### Point defects in crystals that contain oxygen compared by maximum atomic spin moment and gap between filled and empty levels

This table holds maximum atomic spin moment and gap between filled and empty levels for 9 point defects in crystals that contain oxygen. The values come from r2SCAN+D3(BJ) calculations in the unnamed code. The structures were relaxed beforehand with r2SCAN.

| crystal | crystal structure | defect | max. spin moment of an atom (μB) | gap between filled and empty levels (eV) |
|---|---|---|---|---|
| Zr2HfTiO8 | I-42m | V-doped, cell of 60 atoms | 0.927 | 1.350 |
| Y2Si2O7 | P2_1/m | Zr-doped, cell of 44 atoms | 0.430 | 1.023 |
| Mg3ZnO4 | Pm-3m | Cu-doped, cell of 32 atoms | 0.687 | 0.821 |
| Hf2TiVO8 | Cm | V-on-Hf antisite (site 2 of 2), cell of 36 atoms | 0.801 | 0.729 |
| Ba2LaTaO6 | R-3 | Ta interstitial, cell of 31 atoms | 0.178 | 0.649 |
| Li3BiO4 | P2/c | 4.17% F | 0.232 | 0.396 |
| Sr3As2O8 | R-3m | Ge-doped, cell of 26 atoms | 0.218 | 0.000 |
| Mg2Zn3O5 | R-3m | Ag-doped, cell of 40 atoms | 0.371 | 0.000 |
| K2WO4 | C2/m | K vacancy (site 2 of 2), cell of 27 atoms | 0.143 | 0.000 |

The gap between filled and empty levels tends to be larger where the maximum atomic spin moment is larger. Ag-doped Mg2Zn3O5 runs against this: its maximum atomic spin moment is larger than that of the Ta interstitial in Ba2LaTaO6 (0.371 μB against 0.178 μB), but its gap between filled and empty levels is smaller (0.000 eV against 0.649 eV). V-doped Zr2HfTiO8 has the largest maximum atomic spin moment in the table (0.927 μB), and the K vacancy in K2WO4 has the smallest (0.143 μB).